Calculated minimum direct gap and formation energy of crystals that contain germanium

Listed here are 10 crystals that contain germanium together with their minimum direct gap and formation energy, which were computed with PBE+D3(BJ) using VASP. The mean atomic mass listed in the table is not a result of the calculations but follows directly from the chemical formula.

```
crystal            minimum direct gap (eV)  formation energy (eV/atom)  mean atomic mass (u)
GeSnP2 (R3m)                         0.932                        0.09                  63.3
SrGeO3 (P6_3mc)                      3.138                       −2.24                  41.6
SiGe2P3 (Cm)                         0.391                       −0.05                  44.4
CdGeBr6 (R3)                         1.415                       −0.82                  83.1
GePbCl6 (P312)                       2.297                       −0.99                  61.6
GeO2 (P-3m1)                         3.083                       −1.57                  34.9
GeO2 (I4/m)                          2.714                       −1.65                  34.9
LiGeH3O3 (Pna2_1)                    3.950                       −1.13                  16.3
GeAsSe (Pnna)                        1.312                       −0.14                  75.5
ZnGeBr6 (R3)                         1.453                       −0.81                  77.2
```

In general, a larger minimum direct gap goes along with a lower formation energy in this set. LiGeH3O3 and GeO2 (I4/m) go against this: LiGeH3O3 has the larger minimum direct gap of the two (3.950 eV against 2.714 eV), yet its formation energy is higher (−1.13 eV/atom against −1.65 eV/atom).